The following 13 sheets that contain selenium were calculated with r2SCAN+D3(BJ), using GPAW. For each crystal the table shows the minimum direct gap and electron affinity. The crystal structures had been relaxed with PBE+D3(BJ) before these calculations.

```
crystal	form	minimum direct gap (eV)	electron affinity (eV)
GaSe	2 layers	2.023	3.727
Al2SeS	single layer	3.078	3.913
HgSnSe2	single layer	1.735	4.201
InSe	single layer	2.103	4.253
Bi2Te2Se	3 layers	0.537	4.573
Bi2TeSe2	single layer	1.739	4.623
BiSbTeSe2	parallel, Se over Te	0.793	4.628
Sb2Se3	single layer	1.032	4.739
Bi2Se3	3 layers	0.596	5.056
SnSe2	single layer	1.405	5.242
GeSn2Se6	single layer	0.605	5.491
GeSnSe2S2	2 layers	0.637	5.583
GeSnSe4	4 layers	0.476	5.739
```

Of all the crystals listed, Al2SeS has the largest minimum direct gap, at 3.078 eV. The smallest value belongs to GeSnSe4, at 0.476 eV. The minimum direct gap and the electron affinity tend to move in opposite directions here: a larger minimum direct gap usually comes with a smaller electron affinity.

Compare SnSe2 with Bi2Te2Se. Although SnSe2 has the larger minimum direct gap (1.405 eV versus 0.537 eV), its electron affinity of 5.242 eV is larger than the 4.573 eV of Bi2Te2Se. The mean minimum direct gap is 0.573 eV for the 3 crystals that contain germanium and 1.504 eV for all others.